This table gathers calculated density and volume per atom for 10 crystals of space group R3c. The calculations were done in UPET 0.3.1 with PET-MAD-S 1.6. We list the mean atomic mass for reference. It is worked out from the formula, not from the calculations.

<table>
<tr><th>crystal</th><th>mean atomic mass (u)</th><th>density (g/cm³)</th><th>volume per atom (Å³)</th></tr>
<tr><td>ScAlO3</td><td>24</td><td>4.1</td><td>9.797</td></tr>
<tr><td>AlGaO3</td><td>29</td><td>5.3</td><td>9.058</td></tr>
<tr><td>ScGaO3</td><td>33</td><td>5.1</td><td>10.648</td></tr>
<tr><td>YScO3</td><td>36</td><td>4.7</td><td>12.831</td></tr>
<tr><td>LiNbS3</td><td>39</td><td>3.4</td><td>19.366</td></tr>
<tr><td>ScInO3</td><td>42</td><td>5.6</td><td>12.220</td></tr>
<tr><td>AlInS3</td><td>48</td><td>4.0</td><td>19.520</td></tr>
<tr><td>LuAlO3</td><td>50</td><td>8.3</td><td>10.040</td></tr>
<tr><td>Ag3AsSe3</td><td>91</td><td>6.3</td><td>23.951</td></tr>
<tr><td>SrHgBr3</td><td>106</td><td>4.9</td><td>35.812</td></tr>
</table>

On the whole, the mean atomic mass goes up with the volume per atom: where the volume per atom is larger, the mean atomic mass tends to be higher too. The tendency does not hold everywhere. Compare YScO3 and LuAlO3: the volume per atom is 12.831 Å³ for YScO3 and 10.040 Å³ for LuAlO3, while the mean atomic mass is 36 u for YScO3 and 50 u for LuAlO3, so the mean atomic mass of YScO3 is lower. Replacing one element by heavier members of its group, ScAlO3 9.797 Å³, ScGaO3 10.648 Å³, ScInO3 12.220 Å³, raises the volume per atom each time.